# Results for crystals that contain ruthenium: mean nearest-neighbour distance and density of states near the Fermi level

The following 9 crystals that contain ruthenium are shown with mean nearest-neighbour distance and density of states near the Fermi level. The calculations used PBEsol and were run in Quantum ESPRESSO. The mean atomic mass is not a calculated result. It follows from the formula.

```
crystal     structure  mean nearest-neighbour distance (Å)  mean atomic mass (u)  DOS within 0.2 eV of the Fermi level (states/eV per atom)
CrRuB8           P2/m                                 1.80                  24.0                                                        0.3
Ru2MoB4          Immm                                 2.00                  48.8                                                        0.5
Ru2B3        P6_3/mmc                                 2.04                  46.9                                                        0.2
Ta2RuN3           P-6                                 2.05                  84.2                                                        0.6
NiRuGe2        P2_1/m                                 2.39                  76.3                                                        0.4
RuSi2        fluorite                                 2.44                  52.4                                                        0.7
NiRh2Ru          P3m1                                 2.55                  91.4                                                        1.4
TiTa2Ru3       P4/mmm                                 2.68                 118.8                                                        0.9
LaRu2     cubic Laves                                 2.84                 113.7                                                        1.4
```

A higher mean atomic mass goes with a larger mean nearest-neighbour distance in most cases here. Ta2RuN3 and RuSi2 go against this. The mean atomic mass of Ta2RuN3 is higher, 84.2 u against 52.4 u. Yet its mean nearest-neighbour distance is smaller, 2.05 Å against 2.44 Å. At 2.84 Å, the mean nearest-neighbour distance of LaRu2 is the largest here. The mean nearest-neighbour distance of CrRuB8, 1.80 Å, is the smallest.